Sheets that contain sulfur, calculated mean nearest-neighbour distance and maximum atomic spin moment

The table lists mean nearest-neighbour distance and maximum atomic spin moment for 11 sheets that contain sulfur, calculated with PBEsol in the unnamed plane-wave code.

| crystal | mean nearest-neighbour distance (Å) | max. spin moment of an atom (μB) |
|---|---|---|
| GaNiS2Cl2 | 2.294 | 0.05 |
| Ga2Ni2S4BrCl3 | 2.307 | 0.03 |
| Li3Ga2FeS6 | 2.316 | 3.37 |
| CrCoS2Br2 | 2.320 | 2.51 |
| GaNiS2BrCl | 2.321 | 0.04 |
| Ga2Ni2S4Br3Cl | 2.336 | 0.06 |
| V2ReMoSeS7 | 2.346 | 0.51 |
| GaNiS2Br2 | 2.351 | 0.05 |
| ZrTiVS6 | 2.389 | 0.48 |
| VW2Se3S3 | 2.404 | 0.32 |
| ReW2MoSe4S4 | 2.426 | 0.33 |

The largest maximum atomic spin moment is found for Li3Ga2FeS6 and the smallest maximum atomic spin moment for Ga2Ni2S4BrCl3, at 3.37 μB and 0.03 μB. In this set, the mean nearest-neighbour distance does not follow the maximum atomic spin moment in any clear way. Averaged over the 5 crystals that contain nickel, the maximum atomic spin moment is 0.05 μB. For the rest it is 1.25 μB.